The table lists the work function and surface energy of 10 films with (11-20) faces, calculated with PBE in Quantum ESPRESSO.

| crystal | crystal structure | film | work function (eV) | surface energy (J/m²) |
|---|---|---|---|---|
| NaTiO2(11-20) | R-3m | 6.0 Å | 2.12 | 1.083 |
| Zr3NbC4(11-20) | R-3m | 6.6 Å | 3.24 | 3.058 |
| Ti2O(11-20) | CdI2 type | 4.5 Å | 3.28 | 2.072 |
| ZrNbC2(11-20) | R-3m | 9.7 Å | 3.48 | 3.103 |
| Li4Mg2GaAu(11-20) | R3m | 6.9 Å | 3.70 | 0.770 |
| Nb3CN2(11-20) | P-6m2 | 4.5 Å | 3.85 | 2.771 |
| AgAu(11-20) | R-3m | 7.3 Å | 4.56 | 0.923 |
| PtSb(11-20) | NiAs type | 10.6 Å | 4.62 | 0.642 |
| Si2GeC(11-20) | R3m | 5.1 Å | 4.78 | 0.645 |
| Al3B2As3P2(11-20) | R3m | 5.6 Å | 4.81 | 0.710 |

No crystal in the table exceeds the work function of Al3B2As3P2(11-20) (4.81 eV), and none falls below that of NaTiO2(11-20) (2.12 eV). A higher surface energy is, for most entries, accompanied by a smaller work function. ZrNbC2(11-20) and NaTiO2(11-20) run counter to this tendency. With 3.103 J/m², ZrNbC2(11-20) has a higher surface energy than NaTiO2(11-20) with 1.083 J/m², but a larger work function: 3.48 eV compared with 2.12 eV.